None of the values below were measured. The mean nearest-neighbour distance and surface energy of these 17 films with (001) faces were calculated with MACE-MPA-0 in MACE.

| crystal | crystal structure | film | mean nearest-neighbour distance (Å) | surface energy (J/m²) |
|---|---|---|---|---|
| W(001) | bcc | 4.7 Å | 2.6673 | 4.151 |
| Cr(001) | bcc | 9.9 Å | 2.4551 | 3.437 |
| FeNi(001) | C2/m | 4.3 Å | 2.3772 | 2.275 |
| Fe2CoRh(001) | Cmcm | 8.3 Å | 2.4793 | 2.092 |
| TiSi2(001) | Fddd | 8.5 Å | 2.5375 | 1.752 |
| MoGe(001) | P2_13 | 7.5 Å | 2.5234 | 1.636 |
| TiSiGe(001) | C2/c | 8.7 Å | 2.5682 | 1.482 |
| VO2(001) | P4_2/mnm | 5.6 Å | 1.8067 | 1.131 |
| Al2Ge2O7(001) | C2/c | 9.1 Å | 1.7589 | 1.069 |
| AlGaO3(001) | C2/m | 16.7 Å | 1.8101 | 1.053 |
| HfTiO4(001) | P2/c | 5.0 Å | 1.9375 | 1.046 |
| CoPtSiGe(001) | P2_1 | 16.5 Å | 2.3684 | 0.976 |
| LaTaO4(001) | P2_1/c | 11.5 Å | 2.0029 | 0.908 |
| RhSn(001) | P2_13 | 5.1 Å | 2.6622 | 0.896 |
| RhTe2(001) | Pa-3 | 12.9 Å | 2.6463 | 0.472 |
| BaO2(001) | I4/mmm | 10.3 Å | 1.8759 | 0.401 |
| Sn(001) | Cmce | 12.9 Å | 3.1423 | 0.296 |

No clear pattern links mean nearest-neighbour distance and surface energy among these crystals. With a mean nearest-neighbour distance of 2.6673 Å against 2.6463 Å, W(001) and RhTe2(001) are close in that respect. Their surface energies are not, at 4.151 J/m² and 0.472 J/m². Looking at mean nearest-neighbour distance alone, Sn(001) leads with 3.1423 Å, and Al2Ge2O7(001) trails with 1.7589 Å.